## Table of mean nearest-neighbour distance and c-axis Drude plasma energy for crystals of space group P3m1

This table collects calculated mean nearest-neighbour distance and c-axis Drude plasma energy for 9 crystals of space group P3m1, obtained with PBEsol in GPAW.

\begin{tabular}{lrr}
\hline
crystal & mean nearest-neighbour distance (Å) & c-axis Drude plasma energy (eV) \\
\hline
TiTaMo & 2.71 & 5.940 \\
AlNiCu & 2.46 & 6.846 \\
AlCu & 2.55 & 7.093 \\
NbCrGe & 2.53 & 3.641 \\
NbCrC & 2.03 & 4.262 \\
NbVCN & 2.13 & 2.602 \\
InAuPdSb & 2.74 & 5.040 \\
TiCu & 2.63 & 2.183 \\
TiAl2Cu & 2.66 & 3.022 \\
\hline
\end{tabular}

Sorting by c-axis Drude plasma energy gives no clear order in mean nearest-neighbour distance. For the 3 crystals that contain aluminium, the mean c-axis Drude plasma energy comes to 5.654 eV. The remaining crystals average 3.945 eV.